The table lists the transverse speed of sound, elastic constant C33, elastic constant C12 and density of 10 crystals of space group P3m1, calculated with PET-MAD-S 1.6 in UPET 0.3.1.

\begin{tabular}{lrrrr}
\hline
crystal & transverse speed of sound (km/s) & C33 (GPa) & C12 (GPa) & density (g/cm³) \\
\hline
HfTiVN3 & 4.04 & 412 & 140.3 & 8.8 \\
AgIrRuMo & 2.36 & 338 & 204.0 & 13.8 \\
Al3Ga3Sb5P & 2.62 & 117 & 34.1 & 4.7 \\
Si3Ge & 4.13 & 190 & 53.4 & 3.1 \\
Ga3In2AuSb6 & 1.75 & 86 & 32.8 & 6.1 \\
Ge2SnTe2Se & 1.87 & 26 & 16.2 & 5.9 \\
ZnSiN2 & 4.64 & 408 & 122.3 & 4.8 \\
MgHg5Se3S3 & 1.43 & 80 & 44.2 & 6.9 \\
LiInS2 & 2.14 & 53 & 35.4 & 3.4 \\
Ti3NbAl2N2 & 4.82 & 280 & 53.8 & 4.9 \\
\hline
\end{tabular}

On the whole, the elastic constant C33 tends to be higher where the transverse speed of sound is higher. Compare Ti3NbAl2N2 and HfTiVN3: the transverse speed of sound is higher for Ti3NbAl2N2 (4.82 km/s as opposed to 4.04 km/s), yet the elastic constant C33 of Ti3NbAl2N2 is lower, at 280 GPa against 412 GPa.

Another exception is Si3Ge, whose transverse speed of sound of 4.13 km/s is higher than the 2.36 km/s of AgIrRuMo, while its elastic constant C33 of 190 GPa is nonetheless lower than that of AgIrRuMo, which is 338 GPa. The highest transverse speed of sound here belongs to Ti3NbAl2N2 (4.82 km/s), and the lowest to MgHg5Se3S3 (1.43 km/s). Splitting the table, the 3 crystals that contain nitrogen give a mean transverse speed of sound of 4.50 km/s, while the others give 2.33 km/s.